Data brief: ionisation energy, minimum direct gap and electron affinity of films with (10-10) faces

The table lists ionisation energy, minimum direct gap and electron affinity for 19 films with (10-10) faces. All values were calculated with HSE06 in VASP. The structures were relaxed beforehand with PBEsol.

| crystal | crystal structure | film | ionisation energy (eV) | minimum direct gap (eV) | electron affinity (eV) |
|---|---|---|---|---|---|
| Li3P(10-10) | P6_3/mmc | 14.6 Å | 4.17 | 0.9 | 3.3 |
| Ge(10-10) | P6_3/mmc | 13.9 Å, H-capped | 4.60 | 1.3 | 3.4 |
| SiGe3(10-10) | P6_3mc | 13.7 Å, H-capped | 4.76 | 1.3 | 3.4 |
| GaSb(10-10) | wurtzite | 14.9 Å | 4.78 | 1.3 | 3.8 |
| SnC(10-10) | wurtzite | 15.4 Å, H-capped | 4.93 | 2.5 | 2.5 |
| InSb(10-10) | wurtzite | 8.0 Å | 4.93 | 1.3 | 3.7 |
| Mg2ZnO3(10-10) | P-3m1 | 7.8 Å | 4.97 | 1.2 | 3.8 |
| Sn3Te2Se(10-10) | P-3m1 | 7.6 Å | 5.11 | 1.0 | 4.3 |
| LiSbTe2(10-10) | P-3m1 | 11.1 Å | 5.24 | 1.4 | 4.0 |
| Zn3TeSe2(10-10) | – | 10 Å, Te at the surface | 5.32 | 2.1 | 3.2 |
| BP(10-10) | wurtzite | 8.3 Å | 5.58 | 2.6 | 4.1 |
| ZnTe(10-10) | – | 11 Å, Te at the surface | 5.63 | 2.6 | 3.1 |
| InN(10-10) | wurtzite | 12.3 Å | 5.70 | 0.9 | 4.8 |
| SiC(10-10) | P6_3mc | 5.3 Å, H-capped | 5.76 | 4.2 | 1.5 |
| Sn3N4(10-10) | P6_3/m | 7.6 Å | 6.43 | 0.9 | 6.0 |
| CdS(10-10) | wurtzite | 14.3 Å | 6.53 | 2.4 | 4.1 |
| MgO(10-10) | wurtzite | 14.3 Å | 6.53 | 4.5 | 2.2 |
| MgZnSe2(10-10) | P6_3mc | 3.5 Å | 6.58 | 3.6 | 3.0 |
| Sc2GaInO6(10-10) | P-3m1 | 8.7 Å | 6.84 | 3.6 | 3.4 |

- Split the table by whether the crystals contain magnesium. The 3 that do average 3.1 eV in minimum direct gap. The rest average 1.9 eV.
- Sorting by minimum direct gap roughly reverses the order by electron affinity. The crystals with a larger minimum direct gap mostly show a smaller electron affinity.
- Not every pair fits. For BP(10-10), the minimum direct gap is 2.6 eV, larger than the 0.9 eV of Li3P(10-10). Its electron affinity of 4.1 eV is larger than the 3.3 eV of Li3P(10-10).
- CdS(10-10) and Ge(10-10) form another exception. CdS(10-10) has the larger minimum direct gap, at 2.4 eV against 1.3 eV. Yet its electron affinity is larger, at 4.1 eV against 3.4 eV.